Formation energy and band gap calculated for crystals of space group C2/m that contain indium

The table below lists the formation energy and band gap of 13 crystals of space group C2/m that contain indium. All values were calculated with PBEsol in SIESTA.

| crystal | formation energy (eV/atom) | band gap (eV) |
|---|---|---|
| Al3InO6 | -2.591 | 3.1 |
| Sc3GaIn2N6 | -1.180 | 1.7 |
| GaInO3 | -1.783 | 1.4 |
| LaInAu2O4 | -1.588 | 1.2 |
| InB2N3 | -0.570 | 0.2 |
| MgIn2 | -0.078 | 0.0 |
| InAg2 | -0.032 | 0.0 |
| In2Au3 | -0.119 | 0.0 |
| InAu2 | -0.109 | 0.0 |
| LaSc6InN8 | -1.816 | 0.0 |
| InCo2 | 0.246 | 0.0 |
| InNi2 | 0.042 | 0.0 |
| InCu2 | 0.083 | 0.0 |

Of all crystals in the table, InCo2 has the highest formation energy, 0.246 eV/atom, while Al3InO6 has the lowest formation energy, -2.591 eV/atom. It can be seen that band gap and formation energy mostly run in opposite directions: the crystals with a larger band gap usually have a lower formation energy. An exception to this tendency is formed by InB2N3 and LaSc6InN8. The band gap of InB2N3 is larger (0.2 eV against 0.0 eV), yet its formation energy (-0.570 eV/atom) is higher than that of LaSc6InN8 (-1.816 eV/atom). The table can be split into the 3 crystals that contain oxygen and the rest. The mean formation energy is -1.987 eV/atom for the first group and -0.353 eV/atom for the second. It should be kept in mind that such calculations cannot tell whether every crystal listed here can actually be made. Some are known only from calculations.